The table below lists 15 films that contain nickel with their density of states near the Fermi level and work function, all of them calculated with PBEsol in CP2K 2026.2. Before any of this, the structures had been relaxed with a different method, r2SCAN.

| crystal | crystal structure | film | DOS within 0.2 eV of the Fermi level (states/eV per atom) | work function (eV) |
|---|---|---|---|---|
| Ni3Sn(0001) | P6_3/mmc | 4.2 Å | 1.636 | 4.8 |
| Al4CoNiRu2(100) | I4/mmm | 4.2 Å | 1.235 | 5.0 |
| NiMo2(101) | I4/mcm | 9.2 Å | 1.222 | 4.7 |
| La2InNi2(100) | P4/mbm | 11.3 Å | 0.791 | 2.7 |
| Ni2BiAs(11-20) | P-6m2 | 7.6 Å | 0.674 | 4.6 |
| Mg4Ni3(001) | C2/m | 16.0 Å | 0.654 | 4.0 |
| GaNiPdAs(100) | Pmn2_1 | 5.2 Å | 0.604 | 4.5 |
| NiIrSi2(100) | Pmn2_1 | 6.9 Å | 0.531 | 5.0 |
| NiPdSiGe(001) | P2_1 | 11.1 Å | 0.472 | 4.6 |
| Al2NiRh(110) | P4/mmm | 8.3 Å | 0.464 | 4.9 |
| Hf2Ni3Si4(110) | Cmce | 9.6 Å | 0.428 | 4.6 |
| NiPdGe2(010) | Pmc2_1 | 18.0 Å | 0.420 | 4.3 |
| NiRuSiGe(001) | P2_1 | 13.9 Å | 0.371 | 4.7 |
| NiPt3Si4(010) | P2_1/m | 8.8 Å | 0.363 | 5.1 |
| NiPdSi2(110) | Pmm2 | 6.8 Å | 0.316 | 5.0 |

Of all the crystals here, the density of states near the Fermi level is highest for Ni3Sn(0001) (1.636 states/eV per atom) and lowest for NiPdSi2(110) (0.316 states/eV per atom). In this table the work function and the density of states near the Fermi level don't show any clear relation to each other. Averaged over the 6 crystals that contain silicon, the density of states near the Fermi level is 0.413 states/eV per atom. For the remaining ones it is 0.856 states/eV per atom.